I computed the elastic constant C44, maximum zone-centre phonon frequency without LO shift and shear modulus for 10 crystals that contain boron with PET-OMAD-S+D3(BJ), using UPET, and collect the results in the following table. Unlike the other columns, the mean atomic mass comes from the formula and not from any calculation.

```
crystal            C44 (GPa)  max. phonon at Γ, no LO shift (cm⁻¹)  shear modulus (GPa)  mean atomic mass (u)
GaBAsN (P-6m2)          1.94                                 914.4                 34.9                 42.37
GaB5N6 (P-62m)          2.24                                1475.7                 67.0                 17.32
AlBAsN (P-6m2)          3.51                                 949.6                 37.6                 31.68
AlB5P6 (P-6m2)         11.82                                 961.1                 40.8                 22.24
YInB2N4 (R3m)          25.09                                 840.3                 57.9                 35.17
Al4B3As6N (R3m)        30.31                                 933.0                 42.3                 43.14
Al2BSb2As (I-4m2)      46.88                                 519.2                 35.8                 63.87
Al2BSbAs2 (I-4m2)      50.67                                 565.8                 37.0                 56.06
GaInB2N4 (P-42m)      107.05                                 915.3                119.7                 32.77
B5SbAs2P2 (I-4m2)     124.91                                 759.3                106.5                 38.76
```

The maximum zone-centre phonon frequency without LO shift and the mean atomic mass tend to move in opposite directions: where the maximum zone-centre phonon frequency without LO shift is higher, the mean atomic mass is mostly lower. One counterexample is Al4B3As6N compared with YInB2N4. Its maximum zone-centre phonon frequency without LO shift is higher (933.0 cm⁻¹ versus 840.3 cm⁻¹), while its mean atomic mass is higher (43.14 u versus 35.17 u). Averaged over the 3 crystals that contain antimony, the maximum zone-centre phonon frequency without LO shift is 614.8 cm⁻¹. The remaining crystals average 998.5 cm⁻¹. In this table GaB5N6 has the highest maximum zone-centre phonon frequency without LO shift, 1475.7 cm⁻¹, and Al2BSb2As the lowest, 519.2 cm⁻¹.

Whether all of these crystals can be made is not something these calculations show, and some exist only on paper.